### Calculated ionisation energy and mean nearest-neighbour distance of films that contain selenium

The table lists the ionisation energy and mean nearest-neighbour distance of 18 films that contain selenium, calculated with PBEsol in VASP 6.6.1.

```
crystal,crystal structure,film,ionisation energy (eV),mean nearest-neighbour distance (Å)
YInTeSe(11-20),R3m,8.4 Å,4.15,2.8617
Pb2TeSe(110),P4mm,6.3 Å,4.47,2.8931
TlBiTeSe(11-20),R3m,8.7 Å,4.56,2.8603
Cd2Pb3Se5(010),C2/m,12.0 Å,4.61,2.7939
Pb5TeSe4(110),C2/m,8.2 Å,4.69,2.8426
Pb6SeS5(10-10),P-3m1,10.9 Å,4.84,2.7558
Bi3SbTe3Se3(010),Cm,4.2 Å,4.88,2.6996
Te5Se(100),C2,11.8 Å,5.07,2.7393
Mg3ZnSe4(11-20),R-3m,7.6 Å,5.15,2.5135
Hg5Se2S3(110),–,"10 Å, Se at the surface",5.25,2.5259
Cd3Se2S(11-20),P-3m1,7.9 Å,5.34,2.5682
ZnCd4Te4Se(11-20),R3m,8.9 Å,5.35,2.6686
Zn3Te2Se(100),Imm2,4.2 Å,5.50,2.4421
Mg3Hg2SeS4(11-20),R3m,6.2 Å,5.66,2.4406
ZnSe(110),zinc blende,10.1 Å,5.67,2.4040
Mg5Zn5Te4Se6(11-20),–,"10 Å, Te at the surface",5.75,2.4939
Zr3Se2O4(001),–,"8 Å, Se at the surface",5.86,2.1717
Mg3Se2S(010),Cmc2_1,10.8 Å,6.25,2.4485
```

Where the ionisation energy is higher, the mean nearest-neighbour distance is mostly smaller. ZnCd4Te4Se(11-20) departs from this pattern relative to Mg3ZnSe4(11-20). Its ionisation energy is higher, 5.35 eV against 5.15 eV, while its mean nearest-neighbour distance is larger, 2.6686 Å against 2.5135 Å. Mg3Se2S(010) and ZnSe(110) also break the tendency: Mg3Se2S(010) has the higher ionisation energy (6.25 eV against 5.67 eV), yet its mean nearest-neighbour distance is larger (2.4485 Å against 2.4040 Å).